Crystals of two elements: calculated formation energy and density

The table below lists the formation energy and density of 11 crystals of two elements. All values were calculated with PBE+D2 in Quantum ESPRESSO 7.5.

<table>
<tr><th>crystal</th><th>formation energy (eV/atom)</th><th>density (g/cm³)</th></tr>
<tr><td>ZrSi (zinc blende)</td><td>0.605</td><td>3.666</td></tr>
<tr><td>Nb2Se5 (C2/m)</td><td>-0.287</td><td>4.107</td></tr>
<tr><td>ZrSi (Pnma)</td><td>-0.953</td><td>5.719</td></tr>
<tr><td>CuI (zinc blende)</td><td>-0.307</td><td>6.013</td></tr>
<tr><td>CuI (wurtzite)</td><td>-0.306</td><td>6.021</td></tr>
<tr><td>CuI (rock salt)</td><td>-0.140</td><td>7.085</td></tr>
<tr><td>Co2Te3 (R-3)</td><td>-0.089</td><td>8.084</td></tr>
<tr><td>NbMo (R-3m)</td><td>0.280</td><td>9.100</td></tr>
<tr><td>MoN (WC type)</td><td>-0.452</td><td>9.200</td></tr>
<tr><td>MoN (P6_3mc)</td><td>-0.562</td><td>9.258</td></tr>
<tr><td>NbMo (CsCl type)</td><td>-0.125</td><td>9.324</td></tr>
</table>

The values in the table gave no indication that the formation energy depended on the density in a systematic way. Although the density of NbMo (R-3m), 9.100 g/cm³, was close to that of MoN (P6_3mc), 9.258 g/cm³, their formation energy differed markedly, at 0.280 eV/atom and -0.562 eV/atom.